**Crystals that contain phosphorus: calculated estimated Vickers hardness and formation energy**

The estimated Vickers hardness and formation energy in this table belong to 15 crystals that contain phosphorus and result from calculations with PET-OMat-S in UPET.

| crystal | structure | estimated Vickers hardness (GPa) | formation energy (eV/atom) |
|---|---|---|---|
| InBAsP | Pmm2 | 4 | 0.13 |
| In3AsP2 | C222_1 | 4 | -0.23 |
| Ga2In2SbP3 | Amm2 | 5 | -0.21 |
| GaIn5As2P4 | P1 | 5 | -0.25 |
| Al5GaSb3As2P | Pm | 5 | -0.28 |
| Al3Ga2In3As6P2 | Pm | 5 | -0.35 |
| Al4In2As5P | Cm | 5 | -0.41 |
| In8P3N5 | P3m1 | 5 | 0.07 |
| AlIn2BP4 | Cm | 6 | -0.13 |
| GaIn2B2P5 | R3m | 6 | 0.04 |
| Al2GaAsP2 | Cm | 7 | -0.50 |
| Al2Ga3InP6 | P-4m2 | 7 | -0.45 |
| Al3GaB2P6 | P31m | 9 | -0.35 |
| GaBAsP | Pmm2 | 10 | -0.08 |
| B6AsP2N3 | P31m | 22 | -0.13 |

InBAsP has the highest formation energy in the table, 0.13 eV/atom, and Al2GaAsP2 has the lowest, -0.50 eV/atom. In this table the formation energy does not follow the estimated Vickers hardness in any clear way.